The following values of lattice parameter a, band gap and density were obtained from PBEsol calculations in VASP for 11 crystals of space group R-3c that contain carbon.

| crystal | a (Å) | band gap (eV) | density (g/cm³) |
|---|---|---|---|
| Pd3C | 5.018 | 0.0 | 10.7 |
| Co3C | 4.442 | 0.0 | 8.5 |
| Ni3C | 4.533 | 0.0 | 8.2 |
| Zr3C2 | 5.704 | 0.0 | 6.6 |
| Zr3C | 5.674 | 0.0 | 6.4 |
| CoCO3 | 4.621 | 0.0 | 4.4 |
| FeCO3 | 4.679 | 0.0 | 4.1 |
| BaCO3 | 5.385 | 4.3 | 3.9 |
| SrCO3 | 5.206 | 4.7 | 3.4 |
| MgCO3 | 4.648 | 5.0 | 3.0 |
| CaCO3 | 5.007 | 5.0 | 2.7 |

The largest lattice parameter a in the table belongs to Zr3C2, at 5.704 Å, and the smallest to Co3C, at 4.442 Å. Within this table, the lattice parameter a and the density appear to be unrelated. Although the lattice parameter a of Pd3C (5.018 Å) is close to that of CaCO3 (5.007 Å), their density differs clearly: 10.7 g/cm³ against 2.7 g/cm³.

As a rule, the band gaps obtained with PBEsol fall below the measured values.